Crystals of space group Pmmn: computed mean nearest-neighbour distance, minimum optical phonon frequency, density and lattice parameter c

The following mean nearest-neighbour distance, minimum optical phonon frequency, density and lattice parameter c of 6 crystals of space group Pmmn were calculated with LAMMPS at the EAM level.

| crystal | mean nearest-neighbour distance (Å) | min. optical phonon at Γ (cm⁻¹) | density (g/cm³) | c (Å) |
|---|---|---|---|---|
| NiPd | 2.570 | 106.8 | 10.4 | 5.44 |
| CoCu | 2.502 | 120.3 | 8.9 | 5.09 |
| TiAgPd2 | 2.807 | 72.8 | 9.4 | 4.87 |
| CuAg | 2.700 | 77.0 | 9.5 | 4.77 |
| Al5Cu | 2.685 | 51.7 | 3.7 | 4.71 |
| Co3Ag | 2.551 | 90.4 | 9.2 | 4.63 |

- As a rule, though not strictly, the minimum optical phonon frequency falls as the mean nearest-neighbour distance rises in this table.
- NiPd and Co3Ag go against this tendency: NiPd has the larger mean nearest-neighbour distance (2.570 Å against 2.551 Å), yet its minimum optical phonon frequency is higher (106.8 cm⁻¹ against 90.4 cm⁻¹).
- CoCu has the highest minimum optical phonon frequency in the table (120.3 cm⁻¹), and Al5Cu has the lowest minimum optical phonon frequency (51.7 cm⁻¹).